Results for crystals that contain sodium, elastic constant C13, elastic constant C12 and minimum optical phonon frequency

Here are the calculated elastic constant C13, elastic constant C12 and minimum optical phonon frequency for 8 crystals that contain sodium, obtained with r2SCAN in GPAW.

| crystal | C13 (GPa) | C12 (GPa) | min. optical phonon at Γ (cm⁻¹) |
|---|---|---|---|
| NaMg2AlSe4 (I-42m) | 39.25 | 35.3 | 71.3 |
| NaTiAs (P4/nmm) | 33.61 | 28.3 | 123.7 |
| NaCuSe (P4/nmm) | 31.47 | 15.4 | 46.0 |
| NaAlTe2 (I-42d) | 21.88 | 20.1 | 40.1 |
| NaAuTe (P6_3/mmc) | 11.24 | 66.8 | 19.4 |
| NaLi5Bi2 (P3m1) | 5.60 | 12.7 | 39.5 |
| KNaHI (P4mm) | 5.33 | 6.0 | 43.6 |
| CsNaHI (P4mm) | 3.78 | 6.3 | 32.8 |

There is a tendency for the elastic constant C13 to be higher in crystals whose minimum optical phonon frequency is higher. An exception is KNaHI: its minimum optical phonon frequency is higher than that of NaAuTe (43.6 cm⁻¹ against 19.4 cm⁻¹), yet its elastic constant C13 is lower (5.33 GPa against 11.24 GPa). The minimum optical phonon frequency is highest for NaTiAs (123.7 cm⁻¹) and lowest for NaAuTe (19.4 cm⁻¹). For NaAlTe2 and NaLi5Bi2, the minimum optical phonon frequency hardly differs (40.1 cm⁻¹, 39.5 cm⁻¹), while the elastic constant C13 does (21.88 GPa, 5.60 GPa).

Calculations of this kind do not show whether all of these crystals can be made, and some of them exist only on paper.